# Table of bulk modulus, Young's modulus, Poisson's ratio and mean nearest-neighbour distance for crystals of space group Pm-3m

The following data cover 9 crystals of space group Pm-3m. For each, the table gives the bulk modulus, Young's modulus, Poisson's ratio and mean nearest-neighbour distance, calculated with LDA in GPAW.

```json
[
  {"crystal": "Ca3BiN", "bulk modulus (GPa)": 65, "Young's modulus (GPa)": 128.21, "Poisson's ratio": 0.1727, "mean nearest-neighbour distance (Å)": 2.59},
  {"crystal": "Ca3SbN", "bulk modulus (GPa)": 69, "Young's modulus (GPa)": 133.57, "Poisson's ratio": 0.1753, "mean nearest-neighbour distance (Å)": 2.57},
  {"crystal": "Ca3AsN", "bulk modulus (GPa)": 72, "Young's modulus (GPa)": 138.81, "Poisson's ratio": 0.1775, "mean nearest-neighbour distance (Å)": 2.52},
  {"crystal": "Ca3PN", "bulk modulus (GPa)": 74, "Young's modulus (GPa)": 141.75, "Poisson's ratio": 0.1812, "mean nearest-neighbour distance (Å)": 2.50},
  {"crystal": "SrB6", "bulk modulus (GPa)": 161, "Young's modulus (GPa)": 283.68, "Poisson's ratio": 0.2056, "mean nearest-neighbour distance (Å)": 1.87},
  {"crystal": "Ca3ZnO4", "bulk modulus (GPa)": 138, "Young's modulus (GPa)": 213.63, "Poisson's ratio": 0.2427, "mean nearest-neighbour distance (Å)": 2.30},
  {"crystal": "Sc4SbAs3", "bulk modulus (GPa)": 92, "Young's modulus (GPa)": 134.39, "Poisson's ratio": 0.2558, "mean nearest-neighbour distance (Å)": 2.73},
  {"crystal": "CaB6", "bulk modulus (GPa)": 162, "Young's modulus (GPa)": 222.61, "Poisson's ratio": 0.2703, "mean nearest-neighbour distance (Å)": 1.84},
  {"crystal": "Ta3InC", "bulk modulus (GPa)": 224, "Young's modulus (GPa)": 60.67, "Poisson's ratio": 0.4548, "mean nearest-neighbour distance (Å)": 2.31}
]
```

The highest bulk modulus in the table belongs to Ta3InC (224 GPa). The lowest bulk modulus belongs to Ca3BiN (65 GPa). Broadly, the bulk modulus follows the Poisson's ratio: a higher Poisson's ratio mostly goes with a higher bulk modulus. Compare Sc4SbAs3 with SrB6: the Poisson's ratio of Sc4SbAs3 is higher (0.2558 against 0.2056), while its bulk modulus is lower (92 GPa against 161 GPa). This runs against the tendency. Averaged over the 4 crystals that contain nitrogen, the bulk modulus is 70 GPa, compared with 155 GPa for the rest.